**Band gaps for crystals that contain barium**

The following band gaps of 10 crystals that contain barium come from calculations I ran in Quantum ESPRESSO 7.5 with TPSS. Structural relaxation was done separately, with r2SCAN, before these runs. I did not calculate the mean atomic mass. It follows from the chemical formula.

| crystal | structure | band gap (eV) | mean atomic mass (u) |
|---|---|---|---|
| BaH2 | P6_3/mmc | 2.115 | 46.45 |
| Ba2MgB2O6 | R-3m | 5.096 | 37.87 |
| Ba2YNbO6 | Fm-3m | 3.212 | 55.25 |
| Ba3BPO7 | P6_3mc | 3.997 | 47.15 |
| BaNbO3 | cubic perovskite | 0.000 | 55.65 |
| BaTiO3 | cubic perovskite | 1.998 | 46.64 |
| Ba3ZrNb2O9 | Cmmm | 0.000 | 55.53 |
| Ba2ZnB2O6 | R-3m | 4.033 | 41.60 |
| BaMo6S8 | R-3 | 0.000 | 64.63 |
| BaCaTi2O6 | Pmm2 | 2.191 | 36.91 |

Ba2YNbO6 and Ba3ZrNb2O9 have nearly the same mean atomic mass (55.25 u and 55.53 u) but clearly different band gap (3.212 eV and 0.000 eV). Crystals with a higher mean atomic mass mostly have a smaller band gap.

Ba2YNbO6 and BaH2 go against this: Ba2YNbO6 has the higher mean atomic mass of the two (55.25 u against 46.45 u), yet its band gap is larger (3.212 eV against 2.115 eV). There is a further exception in my results. For Ba3BPO7 I obtain a mean atomic mass of 47.15 u and a band gap of 3.997 eV, whereas for BaCaTi2O6 the values are 36.91 u and 2.191 eV. So Ba3BPO7 has the higher mean atomic mass, yet its band gap is larger than that of BaCaTi2O6. Among the 3 entries that contain boron, the band gap averages 4.375 eV. The remaining crystals average 1.359 eV.